### Calculation of density and mean nearest-neighbour distance for crystals that contain phosphorus

For 8 crystals that contain phosphorus, the density and mean nearest-neighbour distance were calculated with PW91 using SIESTA 5.4.2, and the values are given below. Unlike the other columns, the mean atomic mass follows directly from the formula.

| crystal | structure | mean atomic mass (u) | density (g/cm³) | mean nearest-neighbour distance (Å) |
|---|---|---|---|---|
| K3P | P6_3/mmc | 37 | 1.7 | 3.313 |
| Ca3GeP | Pm-3m | 45 | 2.4 | 2.912 |
| InP | zinc blende | 73 | 4.5 | 2.591 |
| AlIn4P5 | I-4 | 64 | 4.2 | 2.494 |
| GaSbP2 | P3m1 | 63 | 3.9 | 2.481 |
| Mn2P | P-62m | 47 | 6.6 | 2.335 |
| TiCrPC | Pm | 36 | 5.1 | 2.133 |
| TaNbP2O10 | P4mm | 35 | 4.8 | 1.625 |

The highest density in the table is found for Mn2P (6.6 g/cm³), the lowest for K3P (1.7 g/cm³). A tendency is seen for the mean nearest-neighbour distance to fall as the density rises: a higher density mostly goes with a smaller mean nearest-neighbour distance. An exception is found in InP and GaSbP2: the density of InP is higher (4.5 g/cm³ against 3.9 g/cm³), yet its mean nearest-neighbour distance is larger (2.591 Å against 2.481 Å).